Below are the density and volume per atom of 19 crystals that contain cadmium. All values were calculated with MACE-MPA-0+D3(BJ) using MACE.

```
crystal             structure  density (g/cm³)  volume per atom (Å³)
MgAl4CdO8               F-43m            4.383                10.084
Mg3Cd2O5                 Immm            5.721                10.964
Mg2Zn5CdO8                 Pm            5.085                12.571
CdGe2SnN4                  Cm            6.553                13.697
ZnCdO2                  P-4m2            6.136                14.193
Mg2CdAs2                P-3m1            4.728                21.838
Zn3CdHgSe5               Imm2            5.956                25.204
Mg3Cd3Se5S               P3m1            4.305                26.905
Cd3HgBr3Cl5                Cm            4.878                27.088
MgCdSe2                 P-4m2            4.461                27.418
Cd3Br4Cl2                 P-1            4.869                27.579
In4CdAs4Se                R3m            5.478                28.809
CsCdCl3      cubic perovskite            3.992                29.259
CaY4CdSe8               F-43m            4.601                29.387
CdTe                   P3_221            6.501                30.652
ZnCdTe2                 P-4m2            5.666                31.726
MnCdTe2                    Cm            5.263                33.333
CdHgI2Br2               P-4m2            5.484                36.670
CdI2                 P4_2/nmc            5.125                39.555
```

Of all entries, CdGe2SnN4 has the highest density, at 6.553 g/cm³, and CsCdCl3 the lowest, at 3.992 g/cm³. No clear relation between volume per atom and density can be seen in this table. For reference, the density equals the mean atomic mass over the volume per atom, and a factor of 1.6605 converts u/Å³ to g/cm³. Averaged over the 3 crystals that contain chlorine, the density is 4.580 g/cm³. For the rest it is 5.340 g/cm³. The volume per atom of In4CdAs4Se is 28.809 Å³, close to the 29.259 Å³ of CsCdCl3, yet the density is 5.478 g/cm³ against 3.992 g/cm³.